Calculated density, lattice parameter b and volume per atom for crystals of space group Pm

Calculations with Stillinger-Weber, run in LAMMPS, gave the density, lattice parameter b and volume per atom of 8 crystals of space group Pm, which are listed in the table.

```json
[
  {"crystal": "Zn7HgS8", "density (g/cm³)": 4.6, "b (Å)": 3.873, "volume per atom (Å³)": 20.466},
  {"crystal": "Zn8Cd2TeSe4S5", "density (g/cm³)": 4.9, "b (Å)": 4.027, "volume per atom (Å³)": 22.839},
  {"crystal": "Zn4Se3S", "density (g/cm³)": 5.0, "b (Å)": 3.959, "volume per atom (Å³)": 22.075},
  {"crystal": "Zn8Te3Se3S2", "density (g/cm³)": 5.2, "b (Å)": 4.095, "volume per atom (Å³)": 24.247},
  {"crystal": "Cd4Se3S", "density (g/cm³)": 5.5, "b (Å)": 4.238, "volume per atom (Å³)": 26.947},
  {"crystal": "Cd2HgTe3", "density (g/cm³)": 6.6, "b (Å)": 4.577, "volume per atom (Å³)": 33.886},
  {"crystal": "Zn2Hg2TeSe3", "density (g/cm³)": 7.0, "b (Å)": 4.214, "volume per atom (Å³)": 26.765},
  {"crystal": "Hg4Se3S", "density (g/cm³)": 8.1, "b (Å)": 4.258, "volume per atom (Å³)": 27.345}
]
```

Across the table, the lattice parameter b was generally larger for crystals whose density was higher. Comparing Zn4Se3S with Zn8Cd2TeSe4S5 went against the tendency: the density of Zn4Se3S was higher (5.0 g/cm³ against 4.9 g/cm³), yet its lattice parameter b was smaller (3.959 Å against 4.027 Å).

In this set, the density was highest for Hg4Se3S, with 8.1 g/cm³, and lowest for Zn7HgS8, with 4.6 g/cm³. For Zn4Se3S 5.0 g/cm³, Cd4Se3S 5.5 g/cm³, Hg4Se3S 8.1 g/cm³, which differed only in one element taken from further down the same group, the density rose at each step. It should be kept in mind that calculations of this kind do not establish that every crystal here can be made. Some are known only on paper.